Calculated values of Drude plasma energy, Debye temperature, volume per atom and basal-plane product of resistivity and mean free path are given for 11 crystals of space group P4mm. The calculations used PBEsol in GPAW 26.7.0.

| crystal | Drude plasma energy (eV) | elastic Debye temperature (K) | volume per atom (Å³) | basal-plane product of resistivity and mean free path (×10⁻¹⁶ Ω m²) |
|---|---|---|---|---|
| WMoSi2Ge2 | 2.5 | 574 | 14.1 | 55.60 |
| TiNbAlW | 2.9 | 384 | 16.1 | 19.15 |
| TiTaAlW | 3.0 | 353 | 16.2 | 16.76 |
| TiAlWMo | 3.2 | 425 | 15.5 | 13.81 |
| VWSi3Ge | 3.3 | 618 | 13.4 | 16.24 |
| NbWSi3Ge | 3.7 | 590 | 14.3 | 17.21 |
| TaWSi2Ge2 | 3.9 | 514 | 14.7 | 16.34 |
| TiWSi2Ge2 | 4.5 | 539 | 14.4 | 12.84 |
| TiMoGe2 | 5.0 | 457 | 15.2 | 9.10 |
| TiWGe2 | 5.1 | 407 | 15.3 | 9.09 |
| TiTaGe2 | 5.4 | 390 | 16.2 | 8.30 |

Values of Debye temperature range from 353 K for TiTaAlW to 618 K for VWSi3Ge. The volume per atom and the Debye temperature broadly run in opposite directions: crystals with a larger volume per atom generally have a lower Debye temperature. For TiAlWMo and TiWGe2 the order is different: TiAlWMo has the larger volume per atom (15.5 Å³ versus 15.3 Å³), while its Debye temperature (425 K) is higher than that of TiWGe2 (407 K). Of the entries, 5 contain silicon. Their mean Debye temperature is 567 K, compared with 403 K for the others.